For 6 crystals of space group P4/mmm, I ran HSEsol calculations in the unnamed code and collected the volume per atom, minimum optical phonon frequency and maximum zone-centre phonon frequency without LO shift in the table below.

```
crystal,volume per atom (Å³),min. optical phonon at Γ (cm⁻¹),"max. phonon at Γ, no LO shift (cm⁻¹)"
MgCdS2,18.6,83,283
GaNi5P,10.9,144,420
CdPbS2,22.7,22,184
NiPd2Sn,14.4,114,228
GaRh5P,13.4,109,370
CdSnS2,21.5,41,194
```

There is a tendency for the maximum zone-centre phonon frequency without LO shift to be lower where the volume per atom is larger. MgCdS2 and NiPd2Sn go against this: the volume per atom of MgCdS2 is larger (18.6 Å³ against 14.4 Å³), yet its maximum zone-centre phonon frequency without LO shift is higher (283 cm⁻¹ against 228 cm⁻¹). Of these crystals, 3 contain sulfur. Their mean volume per atom is 20.9 Å³, while the others have a mean of 12.9 Å³.